The table lists the mean nearest-neighbour distance and surface energy of 13 films with (001) faces, as calculated with MEAM in LAMMPS.

```
crystal     crystal structure    film  mean nearest-neighbour distance (Å)  surface energy (J/m²)
CoCu2(001)             I4/mmm  11.0 Å                                 2.50                  1.394
Pt(001)                   fcc   4.0 Å                                 2.70                  2.255
AlN(001)            rock salt   8.1 Å                                 2.05                  1.577
Rh(001)                   fcc  17.0 Å                                 2.69                  2.906
Mg(001)                   fcc   6.8 Å                                 3.18                  0.799
Mo(001)                   bcc   6.3 Å                                 2.72                  2.947
NbC(001)            rock salt  11.2 Å                                 2.23                  2.467
Pd(001)                   fcc   5.8 Å                                 2.72                  1.735
Ni(001)                   fcc  21.1 Å                                 2.48                  1.936
TiN(001)            rock salt  14.6 Å                                 2.09                  1.302
Fe(001)                   bcc   7.1 Å                                 2.47                  2.509
Pt2Mo(001)               Immm  12.5 Å                                 2.71                  2.657
Co(001)                   fcc   7.0 Å                                 2.41                  2.096
```

The largest mean nearest-neighbour distance in the table is found for Mg(001) (3.18 Å), the smallest for AlN(001) (2.05 Å). Within this set, the surface energy and the mean nearest-neighbour distance vary without a clear connection.